## Selenium-doped crystals that contain iodine and their calculated change in volume per atom and distance to the site's neighbours

For 14 selenium-doped crystals that contain iodine, the change in volume per atom and distance to the site's neighbours listed here were obtained from calculations with PBEsol, carried out in VASP.

\begin{tabular}{lrrrr}
\hline
crystal & crystal structure & defect & change in volume (\%) & mean distance to neighbours (Å) \\
\hline
Cu4ICl3 & R3m & Se-doped, −1\% biaxial strain in the (111) plane, cell of 32 atoms & -0.98 & 2.2815 \\
CuI & zinc blende & Se-doped, cell of 32 atoms & -1.82 & 2.3157 \\
Ag2IBr & R3m & Se-doped, cell of 28 atoms & -1.16 & 2.5067 \\
CsI3 & Pnma & Se-doped, cell of 32 atoms & -0.03 & 2.7577 \\
Ca3PI3 & I4\_132 & Se-doped, cell of 28 atoms & -1.08 & 2.8733 \\
NaCa2TlI6 & Amm2 & Se-doped, cell of 30 atoms & -1.89 & 2.9132 \\
CrH12IN4Cl2 & C2/m & Se-doped, cell of 40 atoms & -0.03 & 2.3208 \\
AgI & I4/mmm & Se-doped, −0.8\% biaxial strain in the (001) plane, cell of 32 atoms & -1.12 & 2.7289 \\
NaI & rock salt & Se-doped, cell of 32 atoms & -1.29 & 3.0539 \\
Rb2PtI6 & Fm-3m & Se-doped, cell of 36 atoms & -1.32 & 2.4405 \\
CaH12I2O6 & P321 & Se-doped, cell of 42 atoms & -3.24 & 2.4040 \\
Cs2IBr & P4/mmm & Se-doped, cell of 32 atoms & 0.14 & 3.7572 \\
LiCu3I4 & P-43m & Se-doped, cell of 32 atoms & -1.67 & 2.3402 \\
RbKIBr & P4/mmm & Se-doped, cell of 32 atoms & -1.07 & 3.3904 \\
\hline
\end{tabular}

For the crystals listed, knowledge of the distance to the site's neighbours gives little indication of the change in volume per atom. The largest change in volume per atom in the table belongs to Se-doped Cs2IBr (0.14 %). The smallest is that of Se-doped CaH12I2O6 (-3.24 %).